The minimum optical phonon frequency and lattice parameter a of 6 crystals of space group P-3m1 were computed at the optPBE-vdW level with VASP 6.6.1. The table below gives the results.

| crystal | min. optical phonon at Γ (cm⁻¹) | a (Å) |
|---|---|---|
| Al3Ru2 | 146.31 | 4.2213 |
| Al3Cu2 | 106.92 | 4.1519 |
| Sn3Te2Se | -38.59 | 4.4840 |
| Al3Ni2 | 187.99 | 4.0437 |
| Pb3Te2Se | 24.23 | 4.5825 |
| Al3Pd2 | 132.06 | 4.2473 |

Crystals with a larger lattice parameter a mostly had a lower minimum optical phonon frequency. Against this, Al3Ru2 had a larger lattice parameter a than Al3Cu2 (4.2213 Å and 4.1519 Å), while its minimum optical phonon frequency was higher (146.31 cm⁻¹ and 106.92 cm⁻¹). The highest minimum optical phonon frequency in the table belonged to Al3Ni2 (187.99 cm⁻¹), the lowest to Sn3Te2Se (-38.59 cm⁻¹).

In the phonon table, imaginary frequencies were recorded as negative numbers. Where one appeared, the structure was not stable in this form.